### Crystals of space group P6_3/mmc: mean nearest-neighbour distance and elastic constant C12

The following table gives the mean nearest-neighbour distance and elastic constant C12 of 6 crystals of space group P6_3/mmc, as calculated with LDA in VASP.

| crystal | mean nearest-neighbour distance (Å) | C12 (GPa) |
|---|---|---|
| Na2MgZn | 2.917 | 23.93 |
| Na2MgHg | 2.963 | 30.40 |
| BaAgAs | 2.875 | 43.52 |
| MoS2 | 2.383 | 59.41 |
| CaAgAs | 2.735 | 79.46 |
| InCuO2 | 1.894 | 84.86 |

Among these crystals, InCuO2 had the smallest mean nearest-neighbour distance (1.894 Å) and Na2MgHg the largest (2.963 Å). The elastic constant C12 and the mean nearest-neighbour distance tended to move in opposite directions: where the elastic constant C12 was higher, the mean nearest-neighbour distance was usually smaller. A comparison of Na2MgHg and Na2MgZn gave a contrary result: Na2MgHg had a higher elastic constant C12 (30.40 GPa, against 23.93 GPa for Na2MgZn), but its mean nearest-neighbour distance was larger (2.963 Å, against 2.917 Å).